**Crystals of space group I-42d that contain nitrogen compared by elastic constant C13, lattice parameter c and elastic constant C11**

Below are 6 crystals of space group I-42d that contain nitrogen. For each, elastic constant C13, lattice parameter c and elastic constant C11 were computed with PET-MAD-S 1.6 in UPET.

| crystal | C13 (GPa) | c (Å) | C11 (GPa) |
|---|---|---|---|
| CuSbN2 | 121 | 9.45 | 163.1 |
| CuBiN2 | 116 | 10.18 | 128.6 |
| Hf2SiN4 | 115 | 6.54 | 314.6 |
| GeSn2N4 | 84 | 7.09 | 137.9 |
| CuAsN2 | 129 | 8.41 | 222.3 |
| Hf2GeN4 | 100 | 6.57 | 300.5 |

Hf2SiN4 has the highest elastic constant C11 in the table, 314.6 GPa. CuBiN2 has the lowest elastic constant C11, 128.6 GPa. Crystals with a higher elastic constant C11 tend to have a smaller lattice parameter c. Exceptions exist. Take CuSbN2: its elastic constant C11, 163.1 GPa, is higher than that of GeSn2N4, 137.9 GPa. Yet its lattice parameter c, 9.45 Å, is larger than that of GeSn2N4, 7.09 Å.